### Layer spacing, energy above the bulk and band gap: results for sheets that contain tungsten

For 8 sheets that contain tungsten, layer spacing, energy above the bulk and band gap were calculated with LDA using SIESTA. The results are listed below.

| crystal | form | layer spacing (Å) | energy above the bulk (J/m²) | band gap (eV) |
|---|---|---|---|---|
| NbWS4 | 2 layers | 5.8181 | 0.44 | 0.00 |
| WTeS | 3 layers | 6.3762 | 0.54 | 0.00 |
| TaWS4 | 2 layers | 5.8329 | 0.39 | 0.00 |
| WTe2 | 3 layers | 6.8517 | 0.36 | 0.83 |
| WMoS4 | 3 layers | 5.9844 | 0.29 | 0.93 |
| WTeSe | 2 layers | 6.7154 | 0.30 | 1.10 |
| WSeS | 2 layers | 6.2588 | 0.28 | 1.29 |
| Cu2WS4 | 3 layers | 4.7951 | 0.33 | 1.43 |

Energy above the bulk is highest for WTeS (0.54 J/m²) and lowest for WSeS (0.28 J/m²). In most pairs of crystals, the one with the higher energy above the bulk has the smaller band gap. Compare Cu2WS4 and WMoS4: Cu2WS4 has the higher energy above the bulk (0.33 J/m², 0.29 J/m²), yet its band gap of 1.43 eV is larger than that of WMoS4, 0.93 eV.